Let me start with what is in the table: 10 films that contain calcium and their surface energy, band gap and work function, each value from a VASP 6.6.1 calculation with r2SCAN.

| crystal | crystal structure | film | surface energy (J/m²) | band gap (eV) | work function (eV) |
|---|---|---|---|---|---|
| CaBi2(001) | Cmcm | 11.3 Å | 0.57 | 0.0 | 3.918 |
| CaHg(110) | CsCl type | 10.5 Å | 0.66 | 0.0 | 3.229 |
| CaCdAu2(110) | Heusler | 9.7 Å | 0.69 | 0.0 | 3.401 |
| CaPd2As2(100) | I4/mmm | 4.3 Å | 0.80 | 0.0 | 4.183 |
| CaCdPb(10-10) | P-62m | 13.3 Å | 0.80 | 0.0 | 3.091 |
| Ca3Ag3SbAs2(10-10) | P-62m | 12.5 Å | 0.96 | 0.0 | 2.242 |
| CaNiGe(100) | P4/nmm | 10.3 Å | 0.98 | 0.0 | 3.258 |
| Sr2Ca2BiSbO(100) | I4mm | 7.1 Å | 1.00 | 0.0 | 3.327 |
| CaGaPt(010) | Pnma | 6.6 Å | 1.06 | 0.0 | 3.288 |
| CaRu4Sn6(001) | I-42m | 4.9 Å | 1.42 | 0.0 | 4.533 |

Here the work function doesn't say much about the surface energy, and the two don't line up in any clear way. Of all the crystals here, CaRu4Sn6(001) gives the highest surface energy, 1.42 J/m², and CaBi2(001) the lowest surface energy, 0.57 J/m².